**Crystals that contain tin: mean nearest-neighbour distance, formation energy and density**

Listed here are 11 crystals that contain tin together with their mean nearest-neighbour distance, formation energy and density, each calculated with PBEsol in VASP 6.6.1.

```
crystal     structure  mean nearest-neighbour distance (Å)  formation energy (eV/atom)  density (g/cm³)
LaYRu6Sn4      P6/mmm                               2.7452                       −0.13             9.38
PdSn4            Ccce                               2.7786                       −0.30             8.19
Cd3SnTe4        Pm-3m                               3.0322                       −0.28             7.19
Ti2SnPbO6       Fm-3m                               2.1178                       −2.36             7.18
Ba2FeSnO6      P4/mmm                               2.1273                       −2.13             6.90
SiGeSn2Te8      P-42m                               2.6875                        0.06             6.00
GeSnAs2         I-42d                               2.5572                        0.14             5.91
Ga2SnTe         I-42d                               2.6488                       −0.11             5.42
Si2Sn5C          P3m1                               2.4781                        0.62             5.28
Si3Sn           Fm-3m                               2.8361                        0.49             4.80
Si3GeSn2P8         Pm                               2.2853                        0.04             3.21
```

Of the crystals in the table, LaYRu6Sn4 has the highest density (9.38 g/cm³) and Si3GeSn2P8 the lowest (3.21 g/cm³). On the whole, the density is lower where the formation energy is higher, though the tendency is not strict. The tendency does not hold for LaYRu6Sn4 and Ti2SnPbO6. Although the formation energy of LaYRu6Sn4 is higher (−0.13 eV/atom, compared with −2.36 eV/atom), its density of 9.38 g/cm³ is higher than the 7.18 g/cm³ of Ti2SnPbO6. The mean density is 4.82 g/cm³ among the 4 crystals that contain silicon and 7.17 g/cm³ among those that do not.